**Point defects in crystals that contain oxygen: maximum gap near the Fermi level and maximum atomic spin moment**

Below are 6 point defects in crystals that contain oxygen with their maximum gap near the Fermi level and maximum atomic spin moment. The values come from calculations with HSE06, run in VASP 6.6.1.

| crystal | crystal structure | defect | max. gap near the Fermi level (eV) | max. spin moment of an atom (μB) |
|---|---|---|---|---|
| In2O3 | R-3c | 25% Cu | 2.198 | 1.02 |
| CaV2O5 | Pmmn | N-doped, cell of 32 atoms | 2.918 | 1.01 |
| Ni2SiO4 | spinel | Fe-doped, cell of 28 atoms | 3.024 | 3.66 |
| Mg2V2O7 | C2/m | O vacancy (4-fold site), cell of 32 atoms | 2.408 | 0.94 |
| ZrO2 | P4_2/nmc | Mo-doped, cell of 24 atoms | 3.475 | 1.70 |
| Lu2Si2O7 | P4_12_12 | Si vacancy, cell of 43 atoms | 3.146 | 0.69 |

There is no clear link between the maximum gap near the Fermi level and the maximum atomic spin moment here. The maximum gap near the Fermi level is largest for Mo-doped ZrO2 (3.475 eV) and smallest for In2O3 with 25% Cu (2.198 eV).